## Calculated mean nearest-neighbour distance and density for crystals of space group Cmmm

This entry covers 6 crystals of space group Cmmm. Their mean nearest-neighbour distance and density come from SevenNet-0 calculations run in SevenNet. Unlike the other columns, the mean atomic mass is not computed but simply read off from the formula.

| crystal | mean nearest-neighbour distance (Å) | mean atomic mass (u) | density (g/cm³) |
|---|---|---|---|
| Zr3HfS8 | 2.70 | 59.1 | 4.8 |
| ZrSiO4 | 1.85 | 30.6 | 4.8 |
| CdCoF4 | 2.09 | 41.2 | 4.9 |
| Mg3CdF8 | 2.04 | 28.1 | 3.8 |
| Ti3VO8 | 1.96 | 26.9 | 4.2 |
| Co2NiPt | 2.55 | 92.9 | 12.6 |

In general, where the mean atomic mass is higher, the density is higher too, with some exceptions. It does not hold for Zr3HfS8 and CdCoF4. Here the crystal with the higher mean atomic mass, Zr3HfS8 (59.1 u against 41.2 u), is also the one whose density is lower (4.8 g/cm³ against 4.9 g/cm³). To get a density, divide the mean atomic mass (in u) by the volume per atom (in Å³) and multiply by 1.6605. The result is in g/cm³. The density ranges from 3.8 g/cm³ for Mg3CdF8 up to 12.6 g/cm³ for Co2NiPt.